# Computed work function and density of states near the Fermi level for films that contain titanium

This table collects BLYP results for the work function and density of states near the Fermi level of 7 films that contain titanium. I performed the calculations with VASP. All structures were relaxed with r2SCAN prior to the calculations reported here.

```
crystal,crystal structure,film,work function (eV),DOS within 0.2 eV of the Fermi level (states/eV per atom)
TiCrC2(11-20),R-3m,8.8 Å,4.17,0.49
TiTaSi4(010),Amm2,7.1 Å,4.34,0.49
TiRu(110),CsCl type,10.8 Å,4.12,0.72
TiAl2(010),Pmmn,9.4 Å,3.61,0.85
Ti3N2(0001),R-3c,7.2 Å,4.27,0.93
Ti2Pd(101),I4/mmm,14.7 Å,3.00,0.97
Ti3Sn(10-11),P6_3/mmc,10.3 Å,3.20,1.41
```

Across the table, the density of states near the Fermi level and the work function broadly move in opposite directions. Compare Ti3N2(0001) and TiRu(110). The density of states near the Fermi level of Ti3N2(0001) is higher (0.93 states/eV per atom against 0.72 states/eV per atom), but its work function is larger (4.27 eV against 4.12 eV), contrary to the tendency.